Table of density and mean nearest-neighbour distance, crystals of space group Pmm2

The table lists density and mean nearest-neighbour distance for 8 crystals of space group Pmm2, calculated with MACE-MPA-0 in MACE 0.3.16. Unlike the other columns, mean atomic mass is fixed by the formula.

| crystal | mean atomic mass (u) | density (g/cm³) | mean nearest-neighbour distance (Å) |
|---|---|---|---|
| Hf3Ta | 179.1 | 14.0 | 3.0472 |
| In3Pt3Sn2 | 145.9 | 10.6 | 2.7933 |
| Ni5PdSn2 | 79.7 | 9.8 | 2.5851 |
| Co2NiCu | 60.0 | 8.9 | 2.4894 |
| Ni8SiGe3 | 59.6 | 8.5 | 2.3628 |
| ZrNb3Si4 | 60.3 | 6.1 | 2.6074 |
| Ga4AsPN2 | 51.6 | 5.2 | 2.1363 |
| Ga3InAs2P2 | 67.0 | 4.7 | 2.4592 |

The largest mean nearest-neighbour distance in the table belongs to Hf3Ta (3.0472 Å), the smallest to Ga4AsPN2 (2.1363 Å). Crystals with a higher mean atomic mass mostly have a larger mean nearest-neighbour distance as well. An exception: Ni5PdSn2 has a higher mean atomic mass than ZrNb3Si4 (79.7 u, 60.3 u), while its mean nearest-neighbour distance of 2.5851 Å is smaller than the 2.6074 Å of ZrNb3Si4.